I computed band gap, formation energy and lattice parameter a for 9 crystals of space group Fm-3m that contain hydrogen with PBEsol, using VASP. The results are in the table.

```
crystal	band gap (eV)	formation energy (eV/atom)	a (Å)
Ca2FeH6	1.3	-0.623	6.9309
Sr2FeH6	1.2	-0.579	7.3456
Mg2OsH6	3.2	-0.396	6.6129
Mg2FeH6	1.8	-0.382	6.3361
Cs2AlInH6	0.3	-0.135	8.6448
Cs2InTlH6	0.0	-0.053	8.9128
Na2ZnHgH6	0.0	0.035	7.5926
HgGeH6	0.0	0.329	7.2470
InBiH6	0.0	0.380	7.9943
```

The formation energy and the band gap tend to move in opposite directions here. One exception: Mg2OsH6 has a higher formation energy than Ca2FeH6, -0.396 eV/atom against -0.623 eV/atom, but its band gap is larger, 3.2 eV against 1.3 eV. Replacing one element by the next in its group gives no steady trend in the formation energy: Mg2FeH6 -0.382 eV/atom, Ca2FeH6 -0.623 eV/atom, Sr2FeH6 -0.579 eV/atom. 3 crystals contain iron. Their formation energy averages -0.528 eV/atom, against 0.027 eV/atom for the remaining ones.